Calculated density, mean nearest-neighbour distance and formation energy of crystals that contain zinc

Calculated values of density, mean nearest-neighbour distance and formation energy for 11 crystals that contain zinc follow. Method: rev-vdW-DF2. Program: VASP 6.6.1. Mean atomic mass is taken from the formula, not from the calculations.

| crystal | structure | density (g/cm³) | mean nearest-neighbour distance (Å) | mean atomic mass (u) | formation energy (eV/atom) |
|---|---|---|---|---|---|
| Zn3SeC | R32 | 5.67 | 2.16 | 57.4 | 0.158 |
| ZnSnN2 | P3m1 | 6.36 | 2.05 | 53.0 | 0.034 |
| ZnCd2Se3 | I4/mmm | 6.65 | 2.73 | 87.9 | -0.441 |
| ZnPbS2 | P4mm | 6.16 | 2.56 | 84.2 | -0.456 |
| ZnCuSnO3 | P4mm | 5.42 | 2.03 | 49.3 | -1.032 |
| ZnCdPbO3 | P4mm | 7.31 | 2.17 | 72.2 | -1.038 |
| ZnO | P4/nmm | 4.90 | 2.01 | 40.7 | -1.153 |
| ZnPbO2 | Pmma | 6.93 | 2.10 | 76.1 | -1.191 |
| MgZnBr4 | P2/m | 4.36 | 2.65 | 68.2 | -1.413 |
| ZnGeO3 | R3c | 6.33 | 1.91 | 37.2 | -1.675 |
| Y4MgZnS8 | F-43m | 3.48 | 2.52 | 50.1 | -1.951 |

A larger mean nearest-neighbour distance mostly goes with a higher mean atomic mass in this table. One case against the trend: for Y4MgZnS8 the mean nearest-neighbour distance is 2.52 Å and the mean atomic mass is 50.1 u, for ZnPbO2 the mean nearest-neighbour distance is 2.10 Å and the mean atomic mass is 76.1 u. The larger mean nearest-neighbour distance here comes with the lower mean atomic mass. ZnGeO3 sits at the bottom in mean nearest-neighbour distance with 1.91 Å. ZnCd2Se3 sits at the top with 2.73 Å.